Each row gives the calculated mean nearest-neighbour distance and work function for one of 14 films that contain niobium. The calculations used PBE, run in VASP.

```
crystal          crystal structure                     film  mean nearest-neighbour distance (Å)  work function (eV)
TaNbAsP(010)                  Imm2                    6.9 Å                                 2.52                4.72
NbWSi4(100)                   C2/m                   12.1 Å                                 2.58                4.27
Nb4W2C3(10-10)                   –    8 Å, W at the surface                                 2.13                4.06
NbMo(100)                     Cmmm                    9.7 Å                                 2.71                3.72
Nb3W3S2O10(010)                  –   11 Å, S at the surface                                 2.03                4.41
HfNb2N3(10-10)                   –   8 Å, Hf at the surface                                 2.17                3.86
Ta2NbC3(110)                     –  10 Å, Nb at the surface                                 2.17                3.79
Nb3Mo4(100)                   C2/m                   10.1 Å                                 2.68                4.07
TiNbRu2(110)                P4/mmm                    4.4 Å                                 2.57                4.29
Ti2Nb5(001)                      –  12 Å, Ti at the surface                                 2.81                3.30
ZrHfNbN3(010)                 Imm2                    4.5 Å                                 2.21                2.73
NbMoAs4(100)                  C2/m                    4.2 Å                                 2.64                4.23
NbWO4(100)                    Cmmm                   10.6 Å                                 1.97                4.52
Nb2Al3W3(100)                    –    8 Å, W at the surface                                 2.71                4.86
```

Within this set, the mean nearest-neighbour distance does not follow the work function in any recognizable way. Nb4W2C3(10-10) and Nb3Mo4(100) have nearly the same work function, 4.06 eV and 4.07 eV, but clearly different mean nearest-neighbour distances, 2.13 Å and 2.68 Å.

Averaged over the 5 crystals that contain tungsten, the work function is 4.42 eV. The remaining crystals average 3.86 eV. At the two ends of the range in work function stand Nb2Al3W3(100), with 4.86 eV, and ZrHfNbN3(010), with 2.73 eV.